Below are the minimum direct gaps of 14 crystals of space group R-3 that contain oxygen. None of these numbers are measured. They come from r2SCAN calculations done in VASP. All structures used here come from an earlier relaxation with PBEsol. The mean atomic mass in the table is not a calculated result. It follows directly from the formula.

| crystal | mean atomic mass (u) | minimum direct gap (eV) |
|---|---|---|
| AgSbO3 | 56 | 0.38 |
| CdSnO3 | 56 | 1.90 |
| ZrMnO3 | 39 | 2.90 |
| Ba2Zr2Ti3O12 | 42 | 3.41 |
| La2TiZnO6 | 49 | 3.50 |
| Sc2TeO6 | 35 | 3.55 |
| CdTiO3 | 42 | 3.61 |
| Y2TeO6 | 45 | 3.65 |
| Li8TiO6 | 13 | 3.99 |
| NaNbO3 | 33 | 4.51 |
| CaCdC2O6 | 27 | 5.05 |
| CaZnC2O6 | 23 | 5.64 |
| Li8ZrO6 | 16 | 5.81 |
| Li8HfO6 | 22 | 6.41 |

If you compare mean atomic masses and minimum direct gaps, the crystals with the higher mean atomic masses mostly have the smaller minimum direct gaps. The trend does not hold everywhere. Y2TeO6 has a higher mean atomic mass than ZrMnO3 (45 u vs. 39 u), and still its minimum direct gap (3.65 eV) is larger than that of ZrMnO3 (2.90 eV). Splitting the table helps here: the 3 crystals that contain lithium average 5.40 eV in minimum direct gap, the others 3.46 eV.